Table of change in volume per atom and substitution energy: point defects in crystals that contain sulfur

Each of the 10 point defects in crystals that contain sulfur below was calculated with PBEsol in VASP 6.6.1, and the table gives the resulting change in volume per atom and substitution energy.

| crystal | crystal structure | defect | change in volume (%) | substitution energy (eV) |
|---|---|---|---|---|
| IrS2 | Pa-3 | Nb-doped, cell of 24 atoms | 1.183 | -1.894 |
| ZrSiS | Cmme | O-doped, +1.6% biaxial strain in the (110) plane, cell of 24 atoms | -1.309 | -0.729 |
| CdHgSeS | R3m | Zn-doped, cell of 28 atoms | -1.659 | -0.272 |
| Pb3SeS2 | P-3m1 | In-doped, cell of 24 atoms | -1.357 | 0.507 |
| SbAsTe2S | R3m | P-doped, cell of 35 atoms | -0.284 | 0.580 |
| Hg5TeS4 | I-4m2 | Bi-doped, cell of 50 atoms | 0.249 | 1.106 |
| PtS | P4_2/mmc | Ag-doped, cell of 32 atoms | 1.187 | 1.179 |
| Zn6Be2TeSeS6 | Pm | P-doped, cell of 32 atoms | -0.422 | 1.785 |
| ZnGa2S4 | I-4 | Co-doped, cell of 35 atoms | -0.744 | 2.404 |
| Zn3BeS4 | P3m1 | P-doped, cell of 32 atoms | 0.042 | 2.706 |

Sorted by substitution energy, the crystals show no clear pattern in their changes in volume per atom. Of the crystals in the table, Ag-doped PtS has the largest change in volume per atom, 1.187 %, and Zn-doped CdHgSeS the smallest, -1.659 %. Split by whether they contain selenium, the crystals give mean changes in volume per atom of -1.146 % (the 3 that do) and 0.046 % (the rest).